VASP calculations with r2SCAN gave the effective electron mass and effective hole mass of the 7 crystals of three elements set out in the table. These runs used structures relaxed previously with PBE. Unlike the other columns, the mean atomic mass is not a computed quantity but follows from the formula.

| crystal | structure | mean atomic mass (u) | electron mass (mₑ) | hole mass (mₑ) |
|---|---|---|---|---|
| TiSiC2 | P3m1 | 24.99 | 0.901 | 0.7 |
| ScInN2 | R-3m | 46.95 | 0.723 | 0.4 |
| GaBiO3 | R-3c | 65.34 | 0.453 | 1.0 |
| SiGeO4 | P2/c | 27.45 | 0.324 | 1.1 |
| Cd8TeSe7 | P3m1 | 98.73 | 0.090 | 0.3 |
| GaInN2 | Cm | 53.14 | 0.069 | 0.2 |
| In2AsP | P3m1 | 83.88 | 0.030 | 0.1 |

On the whole, crystals with a larger effective electron mass also have a larger effective hole mass. The tendency is not without exceptions. It does not hold for TiSiC2 against SiGeO4: effective electron mass 0.901 mₑ against 0.324 mₑ, but effective hole mass 0.7 mₑ against 1.1 mₑ, so the effective hole mass of TiSiC2 is smaller.